### Calculated minimum direct gaps of crystals that contain aluminium

This table summarises the minimum direct gaps of 9 crystals that contain aluminium. The values are not measured but were calculated with mBJ in VASP. The crystal structures had been relaxed beforehand with r2SCAN. The mean atomic mass given in the table is not a result of the calculations but follows directly from the formula.

\begin{tabular}{lrr}
\hline
crystal & mean atomic mass (u) & minimum direct gap (eV) \\
\hline
YAlO3 (P6\_3/mmc) & 33 & 6.04 \\
LaScAl2O6 (R32) & 33 & 4.54 \\
Sc2AlGaO6 (Cm) & 28 & 4.41 \\
YSc3Al2O9 (P3m1) & 28 & 3.97 \\
CaAlPO (P6\_3mc) & 29 & 3.92 \\
AlGa3In2N6 (P31m) & 46 & 2.38 \\
Al3Ga3In2N8 (Pm) & 39 & 2.04 \\
AlIn2BN4 (Cm) & 40 & 1.48 \\
AlIn4SbAs4 (Cm) & 91 & 0.77 \\
\hline
\end{tabular}

Of the crystals listed, YAlO3 has the largest minimum direct gap, at 6.04 eV, and AlIn4SbAs4 the smallest minimum direct gap, at 0.77 eV. Crystals with a higher mean atomic mass tend, on the whole, to have a smaller minimum direct gap. One departure concerns YAlO3 and YSc3Al2O9. With a mean atomic mass of 33 u, YAlO3 exceeds YSc3Al2O9 (28 u), while its minimum direct gap, at 6.04 eV, is larger than that of YSc3Al2O9, at 3.97 eV. Separating out the 4 crystals that contain indium gives a mean minimum direct gap of 1.67 eV for this group and 4.58 eV for the others.